**Computed elastic constant C13, minimum optical phonon frequency, elastic constant C44 and volume per atom of selected crystals that contain silver**

The 10 crystals that contain silver in the following table were each treated with PET-OMat-S in UPET 0.3.1, and the table shows the calculated elastic constant C13, minimum optical phonon frequency, elastic constant C44 and volume per atom.

```
crystal     structure  C13 (GPa)  min. optical phonon at Γ (cm⁻¹)  C44 (GPa)  volume per atom (Å³)
KAg2BN2        I4/mmm       60.3                           -34.30        9.3                15.504
Cu3Ag3N2        P-4m2       43.3                            23.42        8.4                16.998
Co6Ag           P-3m1       91.0                            25.85       49.4                11.912
Ag3AuCl4       I4/mmm       33.2                            26.30        5.7                22.232
In2Ag3Au3       P-6m2       74.3                            35.41       25.4                18.895
Ag2AuPd         P-6m2       82.0                            36.34       25.6                17.151
CaHfAg2Sn4     P4/mmm       39.8                            47.32       17.7                23.197
CuAgSn2         P-6m2       42.0                            49.41       27.1                21.748
Al3AgPtRh        P4mm      118.9                            57.87       64.9                14.954
AgPtSn2         P-3m1       62.3                            60.66       26.8                22.658
```

If the crystals are compared in pairs, the one with the higher elastic constant C13 usually has the smaller volume per atom. The trend does not hold everywhere. Compare In2Ag3Au3 and KAg2BN2, with an elastic constant C13 of 74.3 GPa and 60.3 GPa respectively. Although In2Ag3Au3 has the higher elastic constant C13, its volume per atom of 18.895 Å³ is larger than the 15.504 Å³ found for KAg2BN2. Any negative entries in the phonon table should be read as imaginary frequencies. Where one appears, the structure is not stable in the form given.